**Results for lithium interstitials: maximum gap near the Fermi level and defect formation energy**

For 13 lithium interstitials, the maximum gap near the Fermi level and defect formation energy were calculated with PBEsol using VASP, and the results are given below.

```
crystal,crystal structure,defect,max. gap near the Fermi level (eV),defect formation energy (eV)
Si5GeN8,Pm,"Li interstitial, cell of 29 atoms",3.9,1.765
ScGaO3,R3c,"Li interstitial, cell of 41 atoms",3.7,1.198
LaIO,P4/nmm,"Li interstitial, cell of 25 atoms",3.4,0.826
SrSb2O6,P-31m,"Li interstitial, cell of 28 atoms",2.9,-0.789
MgAlGaO4,R3m,"Li interstitial, cell of 29 atoms",2.7,1.289
Mg3Zn2O5,R-3m,"Li interstitial, cell of 41 atoms",2.3,2.605
Ta2O5,Cmmm,"Li interstitial, cell of 29 atoms",2.2,-1.425
SnO2,I4/m,"Li interstitial, cell of 37 atoms",1.8,-2.204
AlIn3O6,R3,"Li interstitial, cell of 41 atoms",1.7,-0.260
GaN,wurtzite,"Li interstitial, +2% biaxial strain in the (0001) plane, cell of 37 atoms",1.6,1.889
Al2Ga3InN6,P3m1,"Li interstitial, cell of 37 atoms",1.0,1.462
La2ReO5,P4/n,"Li interstitial, cell of 33 atoms",0.9,-0.310
Y6AlInN8,C2/m,"Li interstitial, cell of 33 atoms",0.7,2.568
```

In this table, the defect formation energy does not follow the maximum gap near the Fermi level in any clear way.

Defects are modelled as neutral. The atoms added or removed are exchanged with the pure elements in the energies given.